Crystals that contain molybdenum: net spin moment per atom and density of states near the Fermi level

The data set covers 7 crystals that contain molybdenum. For each crystal it gives net spin moment per atom and density of states near the Fermi level, calculated with LDA using SIESTA. Geometries were taken from a PBEsol relaxation done beforehand.

| crystal | structure | net moment per atom (μB) | DOS within 0.2 eV of the Fermi level (states/eV per atom) |
|---|---|---|---|
| FeCo3Cu3Mo | P-4m2 | 0.5 | 1.0 |
| Co2NiMo2 | I4/mmm | 0.5 | 1.2 |
| MnFeMo4B4 | P4/m | 0.4 | 0.5 |
| Fe2MoB4 | Immm | 0.2 | 0.6 |
| CoRu3Mo3 | R3m | 0.1 | 1.2 |
| Co2Mo | cubic Laves | 0.0 | 1.8 |
| Ba2TiMoS6 | P-3m1 | 0.0 | 0.5 |

No clear trend links density of states near the Fermi level and net spin moment per atom in these data. The 4 crystals that contain cobalt have a mean density of states near the Fermi level of 1.3 states/eV per atom. The others have a mean of 0.5 states/eV per atom.